Calculated lattice parameter c and volume per atom of crystals of space group C222_1

For 8 crystals of space group C222_1, the following table gives the lattice parameter c and volume per atom. All values were calculated with GFN1-xTB, using tblite 0.8.0.

| crystal | c (Å) | volume per atom (Å³) |
|---|---|---|
| In3AsP2 | 6.01 | 27.03 |
| Ga2InAs3 | 5.81 | 24.19 |
| AlGa2As3 | 5.71 | 23.20 |
| AlGaInP3 | 5.71 | 23.14 |
| Ga3AsP2 | 5.68 | 22.93 |
| AlGa2P3 | 5.62 | 22.10 |
| Al3As2P | 5.57 | 21.51 |
| Al3AsP2 | 5.56 | 21.43 |

By and large, lattice parameter c and volume per atom rise together in this table, with a larger lattice parameter c usually meaning a larger volume per atom. The mean volume per atom is 24.79 Å³ for the 3 crystals that contain indium and 22.23 Å³ for the rest of the table. Looking down the column for volume per atom, we find the largest value for In3AsP2 (27.03 Å³) and the smallest for Al3AsP2 (21.43 Å³). Along Al3AsP2 21.43 Å³, Ga3AsP2 22.93 Å³, In3AsP2 27.03 Å³, where one element moves down its group while the rest stay the same, the volume per atom increases step by step.